The distance to the site's neighbours and change in volume per atom of point defects in crystals that contain silicon

In the table that follows, 10 point defects in crystals that contain silicon are listed together with their distance to the site's neighbours and change in volume per atom, as calculated with PET-MAD-S 1.6 in UPET 0.3.1.

| crystal | crystal structure | defect | mean distance to neighbours (Å) | change in volume (%) |
|---|---|---|---|---|
| SiC | P6_3mc | Sb-doped, cell of 32 atoms | 2.053 | 2.93 |
| Pt3IrSi4 | Pm | 25% Ga | 2.636 | 2.03 |
| ZrHfTi2Si8 | Cm | 25% Ta | 2.693 | 0.38 |
| BaAlSi | P-6m2 | Ca-doped, cell of 24 atoms | 3.516 | -2.07 |
| Si | diamond | 1.85% P | 2.353 | -0.41 |
| HfSi2 | Cmcm | 12.5% Ge | 2.701 | 1.15 |
| MoSi | P2_13 | 6.25% Bi | 2.895 | 2.84 |
| SiSnC2 | P-4m2 | 12.5% N | 2.068 | -1.20 |
| HfTiSi2Ge2 | F222 | 25% Sn | 2.905 | 5.39 |
| ZrTiSi2Ge2 | P2 | W-doped, cell of 24 atoms | 2.725 | -3.15 |

Among the crystals listed, HfTiSi2Ge2 with 25% Sn has the largest change in volume per atom, at 5.39 %, whereas the smallest change in volume per atom, -3.15 %, belongs to W-doped ZrTiSi2Ge2. For these crystals, knowledge of the distance to the site's neighbours gives no clear indication of the change in volume per atom. The crystals ZrHfTi2Si8 with 25% Ta and W-doped ZrTiSi2Ge2 have nearly the same distance to the site's neighbours (2.693 Å and 2.725 Å), yet their changes in volume per atom differ clearly (0.38 % and -3.15 %).